# A table of band gap and electron affinity for films with (110) faces

Below are 10 films with (110) faces with their band gap and electron affinity, calculated with PBE using GPAW. All structures had been relaxed with LDA before these calculations.

\begin{tabular}{lrrrr}
\hline
crystal & crystal structure & film & band gap (eV) & electron affinity (eV) \\
\hline
CdO(110) & zinc blende & 14.2 Å & 0.304 & 5.354 \\
ZrSnS4(110) & Imma & 5.1 Å & 0.991 & 4.967 \\
ZnSnP2(110) & I-42d & 3.9 Å & 1.171 & 4.122 \\
SiO2(110) & rutile & 8.8 Å & 3.653 & 4.001 \\
Sn(110) & diamond & 11.8 Å, H-capped & 0.475 & 3.966 \\
GaPO4(110) & C222\_1 & 14.5 Å & 4.324 & 3.935 \\
CsTl2Cl3(110) & – & 8 Å, Tl at the surface & 2.339 & 3.703 \\
MgO(110) & zinc blende & 6.4 Å & 2.989 & 2.559 \\
ScAlN2(110) & P4/mmm & 12.8 Å & 1.217 & 2.314 \\
CsCl(110) & CsCl type & 8.4 Å & 4.443 & 0.959 \\
\hline
\end{tabular}

Ordering the crystals by rising electron affinity puts them roughly in order of falling band gap. SiO2(110) and ScAlN2(110) are an exception. SiO2(110) has a larger electron affinity than ScAlN2(110) (4.001 eV and 2.314 eV), but a larger band gap (3.653 eV and 1.217 eV). Another exception is ZnSnP2(110) compared with Sn(110). Its electron affinity is larger, 4.122 eV against 3.966 eV. Its band gap, at 1.171 eV, is nonetheless larger than that of Sn(110), at 0.475 eV. The band gap is largest for CsCl(110) (4.443 eV) and smallest for CdO(110) (0.304 eV).